Using MS2 in VASP, we obtained the band gaps of 8 crystals that contain cadmium. The table shows them. The crystal structures were relaxed with PBEsol beforehand. Mean atomic masses are taken from the formula alone.

```json
[
  {"crystal": "Mg4CdS5 (P3m1)", "mean atomic mass (u)": 37.0, "band gap (eV)": 2.646},
  {"crystal": "ZnIn4CdO8 (F-43m)", "mean atomic mass (u)": 54.6, "band gap (eV)": 1.288},
  {"crystal": "CdSe4S (Pmn2_1)", "mean atomic mass (u)": 76.7, "band gap (eV)": 1.173},
  {"crystal": "ZnCd4Se5 (Cm)", "mean atomic mass (u)": 91.0, "band gap (eV)": 1.044},
  {"crystal": "Ca2MgCdI2N2 (Cmm2)", "mean atomic mass (u)": 62.3, "band gap (eV)": 0.870},
  {"crystal": "CdPbSe2 (Cm)", "mean atomic mass (u)": 119.4, "band gap (eV)": 0.697},
  {"crystal": "CdPbTe2 (Fd-3m)", "mean atomic mass (u)": 143.7, "band gap (eV)": 0.157},
  {"crystal": "Zn4CdNiAu2 (R-3m)", "mean atomic mass (u)": 103.3, "band gap (eV)": 0.000}
]
```

- The band gap largely runs against the mean atomic mass. Crystals with a higher mean atomic mass mostly show a smaller band gap.
- CdSe4S and Ca2MgCdI2N2 go against this trend. The mean atomic mass of CdSe4S is higher (76.7 u against 62.3 u). Yet its band gap is larger: 1.173 eV against 0.870 eV.
- The band gap ranges from 0.000 eV for Zn4CdNiAu2 to 2.646 eV for Mg4CdS5.